### Calculated mean nearest-neighbour distance and maximum atomic spin moment: films with (010) faces

The mean nearest-neighbour distance and maximum atomic spin moment in the following table are calculated values. They were obtained with PBE in the unnamed code for 15 films with (010) faces.

| crystal | crystal structure | film | mean nearest-neighbour distance (Å) | max. spin moment of an atom (μB) |
|---|---|---|---|---|
| CoNi2Pd(010) | C2/m | 3.9 Å | 2.40 | 2.02 |
| FeCoB2(010) | P2_1/m | 6.0 Å | 1.92 | 1.86 |
| Fe3Co2Pt(010) | Cmmm | 11.7 Å | 2.49 | 3.07 |
| Fe3Ni2(010) | Fmmm | 3.8 Å | 2.40 | 2.83 |
| Al6CoIr5(010) | Cmmm | 6.4 Å | 2.55 | 0.82 |
| Fe3CoNiPd(010) | Amm2 | 7.4 Å | 2.48 | 2.99 |
| Ni2AgAu(010) | C2/m | 4.2 Å | 2.53 | 0.74 |
| Fe2CoPt(010) | Immm | 8.5 Å | 2.48 | 2.96 |
| TiVO4(010) | Cmmm | 6.6 Å | 1.85 | 0.75 |
| Zr2Ti2VN5(010) | Immm | 8.8 Å | 2.11 | 1.22 |
| Na2CoRuO4(010) | C2/m | 6.1 Å | 2.03 | 2.41 |
| Ti2CuSi(010) | – | 7 Å, Cu at the surface | 2.46 | 0.13 |
| MnCuAs(010) | Pnma | 7.4 Å | 2.43 | 3.38 |
| FeB(010) | Pnma | 8.8 Å | 1.93 | 1.61 |
| Fe3Co(010) | Cmmm | 8.1 Å | 2.43 | 2.75 |

The mean nearest-neighbour distance and the maximum atomic spin moment vary here without any evident relation to each other. Of all crystals in the table, Al6CoIr5(010) has the largest mean nearest-neighbour distance (2.55 Å), and TiVO4(010) has the smallest mean nearest-neighbour distance (1.85 Å). A close mean nearest-neighbour distance does not mean a close maximum atomic spin moment. For Fe3CoNiPd(010), the mean nearest-neighbour distance is 2.48 Å and the maximum atomic spin moment 2.99 μB, for Ti2CuSi(010) the mean nearest-neighbour distance is 2.46 Å and the maximum atomic spin moment 0.13 μB.